**Maximum shift of a host atom and defect formation energy for a set of point defects in crystals that contain indium**

We calculated maximum shift of a host atom and defect formation energy for 11 point defects in crystals that contain indium. The method was PET-OMAD-S, and the program was UPET.

| crystal | crystal structure | defect | max. shift of a host atom (Å) | defect formation energy (eV) |
|---|---|---|---|---|
| AlIn5As2P4 | P3m1 | P-on-As antisite (next to 4 In), cell of 36 atoms | 0.07 | −0.1 |
| Ga2In2AsP3 | R3m | P-on-As antisite, cell of 32 atoms | 0.08 | −0.2 |
| AlIn2N3 | Imm2 | H interstitial, cell of 31 atoms | 0.14 | 0.6 |
| Al3In3Sb4P2 | P3m1 | Al-on-In antisite (site 1 of 3), cell of 36 atoms | 0.18 | −0.2 |
| In3Ni2 | P-3m1 | In vacancy (6-fold site), cell of 29 atoms | 0.21 | 2.0 |
| Ga5InAs4P2 | Pm | As-on-Ga antisite (site 5 of 5), cell of 24 atoms | 0.21 | 1.8 |
| GaIn2As3 | I-4m2 | As vacancy (next to 4 In), cell of 29 atoms | 0.44 | 2.0 |
| Ga5In3As8 | Amm2 | Ga vacancy (site 1 of 3), cell of 31 atoms | 0.45 | 2.9 |
| In2AsN | R3m | In-on-As antisite, cell of 28 atoms | 0.82 | 0.2 |
| Al2InP3 | I-4m2 | In interstitial, cell of 31 atoms | 1.63 | 3.5 |
| YIn3N4 | Pm-3m | Y interstitial, cell of 33 atoms | 2.63 | 2.6 |

On the whole, the maximum shift of a host atom follows the defect formation energy upward. The tendency does not hold for the In vacancy in In3Ni2 and the In-on-As antisite in In2AsN. The In vacancy in In3Ni2 has a higher defect formation energy (2.0 eV vs. 0.2 eV). Its maximum shift of a host atom is nonetheless smaller (0.21 Å vs. 0.82 Å).

We consider neutral defects only. Each energy assumes that atoms are exchanged with the pure elements.